This table gives change in volume per atom and maximum atomic spin moment for 21 point defects in crystals that contain oxygen. The values are not measured. They were calculated with r2SCAN, using VASP 6.6.1.

```
crystal    crystal structure                      defect  change in volume (%)  max. spin moment of an atom (μB)
ZnCdO2                    Cm                      25% Cu                -4.817                               0.6
K2CaC2O6                R-3m                      25% Sr                -3.835                               0.2
VPbO3                   P4mm                     16.7% N                -3.032                               0.9
IrO2                P4_2/mnm  Cr-doped, cell of 24 atoms                -1.062                               2.6
LaFe2BiO6                 R3  Ni-doped, cell of 30 atoms                -1.035                               4.0
YBi2ClO4              P4/mmm                      25% Cd                -0.878                               0.2
SiGe3O8                  R-3  Al-doped, cell of 24 atoms                -0.248                               0.1
KAlSiO4                 P31c                      25% Ba                -0.203                               0.1
NaNO3                   R-3c  Cd-doped, cell of 40 atoms                 0.097                               0.1
NiMoO4                  P2/c  Cu-doped, cell of 24 atoms                 0.538                               1.6
Li2Ti6O13               C2/m                     3.85% N                 0.662                               0.5
HfSnO4                Pmn2_1                     6.25% N                 0.829                               0.6
Sr2ZrSnO6               I4/m                     8.33% N                 1.055                               0.6
NaIO4                 I4_1/a   F-doped, cell of 24 atoms                 1.138                               0.2
VCrO4                   Cmcm                    16.7% Hf                 1.256                               2.8
SiO2                  P6_322  Br-doped, cell of 36 atoms                 1.517                               0.2
Al2SiO5                 Pnma  Cr-doped, cell of 32 atoms                 1.796                               1.8
Sc2GaInO6                 R3  Cd-doped, cell of 40 atoms                 2.405                               0.1
HfTiO4                  C2/m                    16.7% Bi                 3.377                               0.2
Mg2V2O7                  P-1                    7.14% As                 9.365                               0.9
TiO2                I4_1/amd   K-doped, cell of 30 atoms                10.676                               0.7
```

For these crystals, the change in volume per atom and the maximum atomic spin moment are not related in any obvious way. K-doped TiO2 has the largest change in volume per atom, 10.676 %. ZnCdO2 with 25% Cu has the smallest, -4.817 %. Averaged over the 3 crystals that contain titanium, the change in volume per atom is 4.905 %. Averaged over the rest, it is 0.271 %.